The table lists the electron mean free path at 300 K, elastic constant C13 and Drude plasma energy of 9 crystals of space group P4mm that contain molybdenum, calculated with PBEsol in the unnamed plane-wave code.

\begin{tabular}{lrrr}
\hline
crystal & electron mean free path at 300 K (nm) & C13 (GPa) & Drude plasma energy (eV) \\
\hline
Mo2Si3Ge & 33.51 & 94.0 & 2.31 \\
WMoSi2Ge2 & 26.54 & 96.7 & 2.51 \\
TaW2Mo & 23.13 & 183.1 & 7.29 \\
PtRhMo2 & 9.14 & 219.0 & 5.87 \\
TiMoGe2 & 8.18 & 107.2 & 5.06 \\
TiTaAlMo & 7.74 & 121.2 & 3.15 \\
TiAlWMo & 6.66 & 143.4 & 3.19 \\
CoCu2Mo & 6.22 & 175.6 & 4.99 \\
TiTaMo2 & 4.80 & 141.9 & 6.59 \\
\hline
\end{tabular}

A higher Drude plasma energy generally goes with a higher elastic constant C13. Compare TiMoGe2 with TiAlWMo: the Drude plasma energy is 5.06 eV and 3.19 eV, so TiMoGe2 has the higher Drude plasma energy. The elastic constant C13 of TiMoGe2 (107.2 GPa) is nevertheless lower than that of TiAlWMo (143.4 GPa). Whether every crystal listed here can be made is not determined by these calculations, and some are known only as calculated structures.